Worked example: ionisation energy and band gap of films with (11-20) faces

This table gives calculated values of ionisation energy and band gap for 15 films with (11-20) faces. The calculations were done with HSE06@PBE in GPAW. The crystal structures used here had already been relaxed with r2SCAN, which is a different method.

| crystal | crystal structure | film | ionisation energy (eV) | band gap (eV) |
|---|---|---|---|---|
| CsAsF6(11-20) | R-3 | 11.1 Å | 11.03 | 8.176 |
| KClO3(11-20) | R3m | 14.3 Å | 7.44 | 6.679 |
| GaInS3(11-20) | R3c | 9.5 Å | 7.17 | 2.008 |
| MgHfIn2O6(11-20) | P-3m1 | 7.0 Å | 7.05 | 3.371 |
| Zn2CdSeS2(11-20) | P3m1 | 3.9 Å | 6.75 | 3.452 |
| Mg3HgSe2S2(11-20) | P3m1 | 8.3 Å | 6.65 | 2.951 |
| ZnHgS2(11-20) | R3m | 4.0 Å | 6.62 | 2.869 |
| AlP(11-20) | wurtzite | 3.9 Å | 6.47 | 3.054 |
| MgCdTe2(11-20) | P3m1 | 4.6 Å | 6.29 | 3.312 |
| AlInAsP(11-20) | P3m1 | 6.2 Å | 5.89 | 1.811 |
| InP(11-20) | wurtzite | 6.3 Å | 5.88 | 1.904 |
| ZnCdHgTe3(11-20) | P3m1 | 4.5 Å | 5.74 | 2.488 |
| In2AsP(11-20) | R3m | 4.2 Å | 5.61 | 2.307 |
| NaS(11-20) | P6_3/mmc | 11.2 Å | 4.79 | 2.287 |
| CaBe2As2(11-20) | P-3m1 | 7.7 Å | 4.42 | 2.103 |

Of the crystals in the table, CsAsF6(11-20) has the highest ionisation energy, at 11.03 eV, and CaBe2As2(11-20) has the lowest, at 4.42 eV. The ionisation energy and the band gap tend to rise together in this table, although not without exception. Compared with MgCdTe2(11-20), GaInS3(11-20) has the higher ionisation energy (7.17 eV against 6.29 eV), yet its band gap of 2.008 eV is smaller than the 3.312 eV of MgCdTe2(11-20).